Each of the 12 point defects in crystals that contain gallium in the table was calculated with PET-MAD-S 1.6 in UPET 0.3.1, and the columns give the resulting change in volume per atom and distance to the site's neighbours.

| crystal | crystal structure | defect | change in volume (%) | mean distance to neighbours (Å) |
|---|---|---|---|---|
| GaInO3 | C2/m | 8.33% F | 1.430 | 1.92 |
| BaCaGa4O8 | Imm2 | 6.25% Cl | 5.003 | 2.32 |
| GaAlP2 | Cm | Ge-doped, cell of 32 atoms | -0.056 | 2.36 |
| Ga2AsP | P-4m2 | Si-doped, cell of 32 atoms | -0.171 | 2.36 |
| Al2GaP3 | C222 | Ge-doped, cell of 24 atoms | -0.181 | 2.36 |
| AlGa2BAs4 | P3m1 | Ge-doped, cell of 72 atoms | -0.033 | 2.42 |
| Ga4In2As3P3 | P1 | Zn-doped, cell of 36 atoms | -1.471 | 2.42 |
| AlGaInAsP2 | Cm | Ge-doped, cell of 36 atoms | 0.823 | 2.43 |
| Ga2In2AsP3 | Pm | 12.5% Cd | 1.306 | 2.56 |
| Ga3As2P | P3m1 | Se-doped, cell of 36 atoms | 0.694 | 2.56 |
| Ga3In2As5 | R3m | 20% Bi | 6.469 | 2.82 |
| LaGa2 | Cmmm | 12.5% Y, −2.4% biaxial strain in the (11-20) plane | -0.813 | 3.22 |

Of all entries, Ga3In2As5 with 20% Bi has the largest change in volume per atom, 6.469 %, and Zn-doped Ga4In2As3P3 the smallest, -1.471 %. Sorting by distance to the site's neighbours gives no clear order in change in volume per atom. Almost the same distance to the site's neighbours (2.32 Å for BaCaGa4O8 with 6.25% Cl, 2.36 Å for Ge-doped GaAlP2) goes with a clearly different change in volume per atom (5.003 % against -0.056 %).